**Table of shear modulus, elastic constant C11 and density: crystals of space group P-62m**

Values: shear modulus, elastic constant C11 and density of 12 crystals of space group P-62m, obtained from SevenNet-l3i5 calculations run in SevenNet 0.13.0.

```
crystal      shear modulus (GPa)  C11 (GPa)  density (g/cm³)
PdPtGe                     21.59      198.9           13.125
Ta4V2C3N3                 124.14      383.1           11.995
Ti2Ta4C3N3                138.77      472.0           11.318
Zr3Cu3AuPb2                20.99      114.7           10.332
NiPdGe                     31.83      186.0            9.497
FeRhGe                     41.68      242.0            8.861
Zr3Al3PdIr2                25.88      219.4            8.845
YGaTl                      11.58       82.6            8.322
ZrHfFe2Si2                 50.51      237.8            8.223
ZrHfMn2Si2                 52.47      190.2            7.908
Zr6NiGe2                   36.56      178.7            6.955
Zr3Al3Ag2Pd                27.66      149.4            6.717
```

At the extremes of elastic constant C11 stand Ti2Ta4C3N3 with 472.0 GPa and YGaTl with 82.6 GPa. Crystals with a higher shear modulus mostly have a higher elastic constant C11 as well. Compare Zr6NiGe2 and PdPtGe: the shear modulus is 36.56 GPa against 21.59 GPa, so higher for Zr6NiGe2, but the elastic constant C11 of Zr6NiGe2, 178.7 GPa, is lower than the 198.9 GPa of PdPtGe.